The table below lists the band gaps of 14 crystals of space group P4/mmm that contain oxygen, calculated with r2SCAN0 in VASP. These values were computed on structures that had already been relaxed with r2SCAN. Unlike the other columns, the mean atomic mass was not calculated but taken from the formula.

| crystal | mean atomic mass (u) | band gap (eV) |
|---|---|---|
| BaCaZr2O6 | 46 | 5.934 |
| BaSrZr2O6 | 50 | 5.914 |
| BaZr2PbO6 | 62 | 5.673 |
| Ba2TiSnO6 | 54 | 5.198 |
| Ba2HfTiO6 | 60 | 4.908 |
| Ba2ZrTiO6 | 51 | 4.823 |
| BaHfAl2O6 | 47 | 4.474 |
| BaHfGa2O6 | 55 | 4.190 |
| BaSn2PbO6 | 68 | 3.955 |
| BaSc2HfO6 | 50 | 3.721 |
| CsLiNb2O6 | 42 | 3.587 |
| CsNaNb2O6 | 44 | 3.578 |
| CsKNb2O6 | 45 | 3.537 |
| Ba2TiPbO6 | 63 | 3.010 |

The mean atomic mass does not follow the band gap in any obvious pattern here.